Here we collect 10 chlorine-doped crystals together with their distance to the site's neighbours and change in volume per atom. Every value was calculated with r2SCAN, using the unnamed plane-wave code.

<table>
<tr><th>crystal</th><th>crystal structure</th><th>defect</th><th>mean distance to neighbours (Å)</th><th>change in volume (%)</th></tr>
<tr><td>Ta2O5</td><td>Cmmm</td><td>Cl-doped, cell of 28 atoms</td><td>2.47</td><td>2.880</td></tr>
<tr><td>ZrHf3O8</td><td>P2/m</td><td>Cl-doped, cell of 24 atoms</td><td>2.51</td><td>4.849</td></tr>
<tr><td>CaF2</td><td>fluorite</td><td>Cl-doped, cell of 48 atoms</td><td>2.60</td><td>2.935</td></tr>
<tr><td>InN</td><td>wurtzite</td><td>Cl-doped, cell of 36 atoms</td><td>2.65</td><td>4.381</td></tr>
<tr><td>KMo3Se3</td><td>P6_3/m</td><td>Cl-doped, cell of 28 atoms</td><td>2.67</td><td>-0.196</td></tr>
<tr><td>Y2CO</td><td>R-3m</td><td>Cl-doped, cell of 28 atoms</td><td>2.70</td><td>3.173</td></tr>
<tr><td>Cd5SeS4</td><td>R3m</td><td>Cl-doped, cell of 30 atoms</td><td>2.78</td><td>2.114</td></tr>
<tr><td>Zr5Te4</td><td>I4/m</td><td>Cl-doped, cell of 27 atoms</td><td>2.83</td><td>-1.598</td></tr>
<tr><td>Hg4TeS3</td><td>P-43m</td><td>Cl-doped, cell of 32 atoms</td><td>2.88</td><td>-0.275</td></tr>
<tr><td>CdHgTeSe</td><td>R3m</td><td>Cl-doped, cell of 28 atoms</td><td>2.97</td><td>2.003</td></tr>
</table>

If we compare two crystals, the one with the larger change in volume per atom will in most cases have the smaller distance to the site's neighbours. Cl-doped InN and Cl-doped Ta2O5 go against the tendency. Although the change in volume per atom of Cl-doped InN is larger (4.381 % versus 2.880 %), its distance to the site's neighbours is larger than that of Cl-doped Ta2O5 (2.65 Å versus 2.47 Å). Cl-doped Cd5SeS4 and Cl-doped KMo3Se3 also go against the tendency. Although Cl-doped Cd5SeS4 has the larger change in volume per atom (2.114 % compared with -0.196 %), its distance to the site's neighbours (2.78 Å) is larger than that of Cl-doped KMo3Se3 (2.67 Å).